## Crystals that contain gallium and their calculated minimum direct gap, maximum zone-centre phonon frequency without LO shift and volume per atom

Using VASP 6.6.1 with HSE06+D3, the minimum direct gap, maximum zone-centre phonon frequency without LO shift and volume per atom were calculated for 6 crystals that contain gallium, and the results are collected below.

```
crystal   structure  minimum direct gap (eV)  max. phonon at Γ, no LO shift (cm⁻¹)  volume per atom (Å³)
Ga2TeSe       P-6m2                      1.0                                   300                  27.8
GaSe            R3m                      1.9                                   311                  25.0
GaSe       P6_3/mmc                      2.0                                   312                  25.0
MgGa2Se4       R-3m                      1.3                                   334                  24.3
GaS        P6_3/mmc                      2.8                                   370                  22.0
GaInS3       Cmc2_1                      3.1                                   396                  22.5
```

A higher maximum zone-centre phonon frequency without LO shift is, for the most part, accompanied by a smaller volume per atom. The tendency does not hold for GaInS3 and GaS. Although GaInS3 has a higher maximum zone-centre phonon frequency without LO shift (396 cm⁻¹, against 370 cm⁻¹ for GaS), its volume per atom of 22.5 Å³ is larger than the 22.0 Å³ of GaS. The volume per atom ranges from 22.0 Å³ for GaS to 27.8 Å³ for Ga2TeSe.